### Calculated static permittivity, electronic permittivity and band gap: crystals of space group R3m that contain sulfur

In the unnamed code, we ran r2SCAN calculations on 11 crystals of space group R3m that contain sulfur. The table holds the resulting static permittivity, electronic permittivity and band gap. The mean atomic mass follows from the formula of each crystal, so it is not a calculated result.

```
crystal     static relative permittivity  electronic relative permittivity  mean atomic mass (u)  band gap (eV)
Tl3AsS3                               22                               8.2                 112.0           1.34
Zn4CdSe2S3                             9                               5.8                  62.8           1.84
YAuSO                                 10                               5.7                  83.5           1.82
Zn3Be2SeS4                             8                               5.4                  42.1           2.69
ZnS                                    8                               5.4                  48.7           2.73
ZnBe3SeS3                              8                               5.3                  33.4           2.02
ZnBeS2                                 8                               5.2                  34.6           3.29
Na3SbSeS3                             13                               4.5                  45.7           2.15
Mg4CdSe2S3                             7                               4.3                  46.4           2.70
Li3TaSe3S                              4                               3.1                  58.8           3.05
Na3TaSe3S                              3                               2.4                  64.9           3.13
```

As a tendency, a crystal with a larger band gap has a lower static permittivity. Not every pair fits. Take ZnBeS2 (band gap 3.29 eV, static permittivity 8) and Mg4CdSe2S3 (band gap 2.70 eV, static permittivity 7): ZnBeS2 has the larger band gap, yet its static permittivity is higher. The largest band gap in the table belongs to ZnBeS2 and the smallest band gap to Tl3AsS3.